**Survey of degree of spin polarisation near the Fermi level, density of states near the Fermi level and maximum atomic spin moment across crystals that contain copper**

The table below gives the degree of spin polarisation near the Fermi level, density of states near the Fermi level and maximum atomic spin moment of 15 crystals that contain copper, calculated with PBE in GPAW.

```
crystal             degree of spin polarisation (%)  DOS within 0.2 eV of the Fermi level (states/eV per atom)  max. spin moment of an atom (μB)
Co3NiCu2 (C2/m)                                74.4                                                       1.30                              1.69
AlNiCuRu (F-43m)                               58.4                                                       1.17                              0.54
Co7Cu (P4/mmm)                                 72.7                                                       1.11                              1.73
AlNi6Cu (P4/mmm)                               46.6                                                       1.06                              0.42
NiCu3Ir2 (P-3m1)                               18.6                                                       1.00                              0.64
Co4Cu3Ag (I4/mmm)                              69.5                                                       0.96                              1.74
Fe2CuAuAs2 (P-4m2)                             49.5                                                       0.91                              2.23
CoCuAg (P2_1/m)                                64.5                                                       0.82                              1.71
Co2NiCu3 (P-3m1)                               59.9                                                       0.80                              1.68
CoCu2 (CdI2 type)                              55.3                                                       0.76                              1.61
Co3CuTe4 (P2/m)                                24.2                                                       0.74                              0.70
CoCu2Sn (P4/mmm)                                9.1                                                       0.66                              0.35
TiCoNiCu (P4mm)                                18.2                                                       0.44                              0.59
Al2CoCu (P4mm)                                  1.0                                                       0.40                              0.69
CoCu2SnS4 (I-42m)                              39.5                                                       0.31                              2.00
```

There is a general tendency for the density of states near the Fermi level to be higher where the degree of spin polarisation near the Fermi level is higher, although the pattern is not strict. CoCu2 and NiCu3Ir2 illustrate an exception: the degree of spin polarisation near the Fermi level of CoCu2 (55.3 %) is higher than that of NiCu3Ir2 (18.6 %), but the density of states near the Fermi level of CoCu2 (0.76 states/eV per atom) is lower than that of NiCu3Ir2 (1.00 states/eV per atom). In the same way, although the degree of spin polarisation near the Fermi level of CoCuAg (64.5 %) is higher than that of AlNi6Cu (46.6 %), the density of states near the Fermi level of CoCuAg (0.82 states/eV per atom) is lower than that of AlNi6Cu (1.06 states/eV per atom).